The table lists 10 crystals of three elements. For each, the reflectance at 589 nm, extinction coefficient at 193 nm and refractive index at 193 nm come from r2SCAN (shifted to the DSH gap) calculations run in VASP.

| crystal | structure | reflectance at 589 nm (%) | extinction coefficient at 193 nm | refractive index at 193 nm |
|---|---|---|---|---|
| Ga2TeS2 | I4_1md | 18 | 1.92 | 2.578 |
| VTlF8 | Amm2 | 5 | 0.00 | 1.896 |
| NbTlF8 | Amm2 | 5 | 0.00 | 1.711 |
| CaHF | P4/nmm | 5 | 0.03 | 1.921 |
| Al2TeS2 | I4_1md | 16 | 1.35 | 3.101 |
| CaHF | P4_222 | 5 | 0.11 | 1.967 |
| CaHF | P-43m | 5 | 0.01 | 1.961 |
| YAlO3 | cubic perovskite | 10 | 0.01 | 2.293 |
| TlSbF8 | Amm2 | 4 | 0.03 | 1.640 |
| CaHF | half-Heusler | 4 | 0.00 | 1.687 |

Crystals with a higher refractive index at 193 nm mostly have a higher extinction coefficient at 193 nm as well, though not without exceptions. An exception is VTlF8: its refractive index at 193 nm is higher than that of TlSbF8 (1.896 against 1.640), yet its extinction coefficient at 193 nm is lower (0.00 against 0.03). A further exception is YAlO3 compared with CaHF (P4/nmm). YAlO3 has the higher refractive index at 193 nm (2.293 versus 1.921), while its extinction coefficient at 193 nm of 0.01 is lower than that of CaHF (P4/nmm), which is 0.03. Of the crystals, 7 contain fluorine. Their mean extinction coefficient at 193 nm is 0.03, that of the others 1.09.